The table below lists the formation energy and volume per atom of 10 crystals of space group Fm-3m, all calculated with WC in GPAW.

| crystal | formation energy (eV/atom) | volume per atom (Å³) |
|---|---|---|
| Cu7Ge | −0.015 | 11.9 |
| Ba2ZrSnO6 | −2.873 | 14.3 |
| BaSrZr2O6 | −3.368 | 14.3 |
| BaSrHf2O6 | −3.395 | 14.2 |
| BaSrTi2O6 | −3.207 | 12.3 |
| Au7Sn | −0.034 | 18.0 |
| Na3Cd | −0.008 | 28.8 |
| Ca2CoWO6 | −2.285 | 11.7 |
| Rh7Sn | −0.134 | 14.4 |
| Cu7Si | −0.055 | 11.6 |

There is no clear trend linking formation energy and volume per atom among the entries here. The largest volume per atom in the table belongs to Na3Cd (28.8 Å³). The smallest belongs to Cu7Si (11.6 Å³). The series BaSrTi2O6 12.3 Å³, BaSrZr2O6 14.3 Å³, BaSrHf2O6 14.2 Å³ swaps a single element for the next one down its group, but the volume per atom neither rises nor falls all the way.